For 14 crystals of three elements, we calculated the volume per atom and density with SevenNet-l3i5 in SevenNet, and the results are collected below. The mean atomic mass is not a calculated result. It follows directly from the chemical formula.

| crystal | structure | mean atomic mass (u) | volume per atom (Å³) | density (g/cm³) |
|---|---|---|---|---|
| CrWN2 | P-3m1 | 65.96 | 9.190 | 11.9 |
| CuAu2Sn3 | P-3m1 | 135.60 | 22.283 | 10.1 |
| SmPtSi3 | I4mm | 85.94 | 17.943 | 8.0 |
| Pb6Te5Se | P-3m1 | 163.35 | 34.473 | 7.9 |
| SrPd2Ge2 | I4/mmm | 89.14 | 20.473 | 7.2 |
| MnZnAs | P4/nmm | 65.08 | 16.140 | 6.7 |
| SrCo2As2 | I4/mmm | 71.07 | 18.432 | 6.4 |
| Mg2AgSn2 | I4_1/amd | 78.78 | 23.901 | 5.5 |
| ZrTiSe4 | P-4m2 | 75.83 | 23.332 | 5.4 |
| CoNi2Si6 | Immm | 38.31 | 13.066 | 4.9 |
| MnCrO4 | Cmmm | 28.49 | 9.900 | 4.8 |
| MgCdSe2 | P3m1 | 73.66 | 28.486 | 4.3 |
| Ti2AlC | P6_3/mmc | 33.68 | 13.991 | 4.0 |
| MgSeO4 | Cmcm | 27.88 | 12.787 | 3.6 |

On the whole, crystals with a larger volume per atom also have a higher mean atomic mass, though the trend is not strict. This does not hold for MgCdSe2 and SrPd2Ge2. The volume per atom of MgCdSe2 is larger (28.486 Å³ against 20.473 Å³), but its mean atomic mass of 73.66 u is lower than the 89.14 u of SrPd2Ge2. The 4 crystals that contain selenium have a mean volume per atom of 24.770 Å³, compared with 16.532 Å³ for the rest.